For 11 crystals of four elements, we calculate the mean nearest-neighbour distance and density of states near the Fermi level with PBE, running the calculations in VASP, and collect the results in the table below. The formula alone fixes the mean atomic mass, so this column is not a computed result.

| crystal | structure | mean nearest-neighbour distance (Å) | DOS within 0.2 eV of the Fermi level (states/eV per atom) | mean atomic mass (u) |
|---|---|---|---|---|
| Ba2Zr2Te3Se3 | P-6m2 | 2.98 | 0.3 | 107.68 |
| Y2AsTe2S | P-3m1 | 2.88 | 0.8 | 90.00 |
| AlNiCuAu | F-43m | 2.61 | 0.4 | 86.55 |
| NaInCuS3 | Imm2 | 2.43 | 0.4 | 49.59 |
| Mg6Zn2CN | P4/mmm | 2.34 | 0.3 | 30.26 |
| Ti4ZnSnC2 | P-6m2 | 2.33 | 0.5 | 49.95 |
| ZrHfNi6B | P4mm | 2.31 | 0.5 | 70.30 |
| BaLaSn2O6 | R32 | 2.24 | 0.1 | 60.97 |
| HfTi3MoN5 | R3m | 2.15 | 0.5 | 48.81 |
| TiTaGe2O6 | Fm-3m | 2.14 | 0.5 | 47.01 |
| Al3Ga2AsN4 | R3m | 1.98 | 0.1 | 35.13 |

Where the mean nearest-neighbour distance is larger, the mean atomic mass tends to be higher too. With a mean nearest-neighbour distance of 2.43 Å, NaInCuS3 outranks ZrHfNi6B at 2.31 Å. Its mean atomic mass, however, comes out lower: 49.59 u for NaInCuS3 against 70.30 u for ZrHfNi6B. Another exception involves Mg6Zn2CN and BaLaSn2O6. The mean nearest-neighbour distance of Mg6Zn2CN is larger, at 2.34 Å compared with 2.24 Å, but its mean atomic mass is lower: 30.26 u versus 60.97 u. The mean nearest-neighbour distance barely separates Mg6Zn2CN (2.34 Å) from ZrHfNi6B (2.31 Å). The mean atomic mass does, with 30.26 u against 70.30 u. Between Al3Ga2AsN4, at 1.98 Å, and Ba2Zr2Te3Se3, at 2.98 Å, lie the mean nearest-neighbour distances of all the other crystals.